Results for sulfur-doped crystals: change in volume per atom and gap between filled and empty levels

We calculated the change in volume per atom and gap between filled and empty levels of 12 sulfur-doped crystals with HISS as implemented in the unnamed code, and the values are collected in the table.

```
crystal  crystal structure                     defect  change in volume (%)  gap between filled and empty levels (eV)
GdTaO4                C2/c  S-doped, cell of 24 atoms                  6.08                                      5.46
BaWO4               I4_1/a  S-doped, cell of 24 atoms                  4.96                                      5.32
Sr3V2O8               R-3m  S-doped, cell of 52 atoms                  2.93                                      5.11
ZnGeO3                Pnma  S-doped, cell of 40 atoms                  3.68                                      4.41
MgSe           zinc blende  S-doped, cell of 54 atoms                 −0.55                                      4.14
MgWO4                 P2/c  S-doped, cell of 24 atoms                  9.64                                      4.03
CuScO2            P6_3/mmc  S-doped, cell of 32 atoms                  1.98                                      3.88
Ta2VO6            P4_2/mnm  S-doped, cell of 36 atoms                  2.84                                      2.19
Cu3PSe4             Pmn2_1  S-doped, cell of 32 atoms                 −1.01                                      1.99
InAgSe2              I-42d  S-doped, cell of 40 atoms                 −0.65                                      1.48
PbSe2               I4/mcm  S-doped, cell of 24 atoms                 −0.80                                      0.46
PbO2                  Pa-3  S-doped, cell of 48 atoms                  2.10                                      0.45
```

In most cases, a larger change in volume per atom was accompanied by a larger gap between filled and empty levels. The trend was broken by S-doped MgWO4 and S-doped Sr3V2O8: although the change in volume per atom was larger for S-doped MgWO4 (9.64 %) than for S-doped Sr3V2O8 (2.93 %), the gap between filled and empty levels of S-doped MgWO4 was smaller, at 4.03 eV against 5.11 eV. The mean change in volume per atom was −0.75 % among the 4 crystals that contain selenium and 4.28 % among those that did not.